**A table of mean nearest-neighbour distance, surface energy and minimum direct gap for films with (100) faces**

The table lists the mean nearest-neighbour distance, surface energy and minimum direct gap of 14 films with (100) faces, calculated with HSE06 in the unnamed plane-wave code.

```
crystal            crystal structure    film  mean nearest-neighbour distance (Å)  surface energy (J/m²)  minimum direct gap (eV)
Ba2SrS3(100)                    Immm  11.0 Å                               3.0067                  0.757                      2.7
GeSn4Te5(100)                     I4  19.7 Å                               2.9078                  0.187                      1.0
BaAgSeF(100)                  P4/nmm   6.5 Å                               2.5822                  0.588                      1.8
Mg2InCuS4(100)                 I-42m   8.4 Å                               2.3865                  1.147                      2.4
AlAgHg2S4(100)                 I-42m  14.4 Å                               2.3384                  0.342                      2.1
Cu2GeSe2S(100)                Cmc2_1   5.8 Å                               2.2976                  0.153                      2.1
Mg2AlAgS4(100)                 I-42m   5.7 Å                               2.2787                  0.836                      2.7
Sr2ZnCu2S2O2(100)             I4/mmm   7.9 Å                               2.2382                  0.799                      1.9
ZnP2(100)                     Pna2_1  18.4 Å                               2.2350                  0.534                      2.4
InAg2BS4(100)                    I-4  11.1 Å                               2.1279                  0.599                      2.4
Ca2SnO4(100)                    Pbam  14.3 Å                               2.1258                  1.668                      3.1
Sr2TiO4(100)                  I4/mmm   5.8 Å                               2.0844                  1.140                      3.6
TaZn2N3(100)                  Cmc2_1  14.6 Å                               1.9409                  0.997                      3.7
ZnGeO3(100)                     Pnma  10.1 Å                               1.8696                  1.009                      3.4
```

The mean nearest-neighbour distance of Ba2SrS3(100), 3.0067 Å, is the largest value in the table, and that of ZnGeO3(100), 1.8696 Å, is the smallest. Crystals with a larger minimum direct gap mostly have a smaller mean nearest-neighbour distance. Ba2SrS3(100) goes against this tendency: its minimum direct gap is larger than that of Sr2ZnCu2S2O2(100) (2.7 eV against 1.9 eV), yet its mean nearest-neighbour distance is larger (3.0067 Å against 2.2382 Å).